We calculate density of states near the Fermi level, Young's modulus and Debye temperature for 13 crystals of space group Pm-3m with PBEsol, running SIESTA, and list the results below.

<table>
<tr><th>crystal</th><th>DOS within 0.2 eV of the Fermi level (states/eV per atom)</th><th>Young's modulus (GPa)</th><th>elastic Debye temperature (K)</th></tr>
<tr><td>Cu3IO</td><td>0.31</td><td>24.5</td><td>146.1</td></tr>
<tr><td>La3InSi</td><td>1.02</td><td>57.4</td><td>209.7</td></tr>
<tr><td>La3InB</td><td>0.94</td><td>68.1</td><td>224.2</td></tr>
<tr><td>La3InC</td><td>0.74</td><td>97.6</td><td>268.3</td></tr>
<tr><td>Cd3PbS4</td><td>0.14</td><td>91.1</td><td>277.8</td></tr>
<tr><td>YAg3B</td><td>0.40</td><td>101.7</td><td>278.6</td></tr>
<tr><td>La3InN</td><td>0.51</td><td>116.4</td><td>289.9</td></tr>
<tr><td>Cd3SnS4</td><td>0.15</td><td>96.3</td><td>305.3</td></tr>
<tr><td>WO</td><td>0.78</td><td>325.1</td><td>429.7</td></tr>
<tr><td>YRh3B</td><td>0.70</td><td>243.3</td><td>431.4</td></tr>
<tr><td>Hf3TaC4</td><td>0.18</td><td>511.4</td><td>575.3</td></tr>
<tr><td>Hf3MoC4</td><td>0.35</td><td>484.3</td><td>590.4</td></tr>
<tr><td>Mg3CuO4</td><td>0.17</td><td>268.0</td><td>777.6</td></tr>
</table>

The Debye temperature spans from 146.1 K for Cu3IO to 777.6 K for Mg3CuO4. We see a general tendency for a higher Debye temperature to go with a higher Young's modulus. Compare Cd3SnS4 with YAg3B: the Debye temperature of Cd3SnS4 is higher (305.3 K against 278.6 K), and still its Young's modulus is lower, at 96.3 GPa against 101.7 GPa. The 4 crystals that contain indium have a mean Debye temperature of 248.0 K. The others average 423.6 K.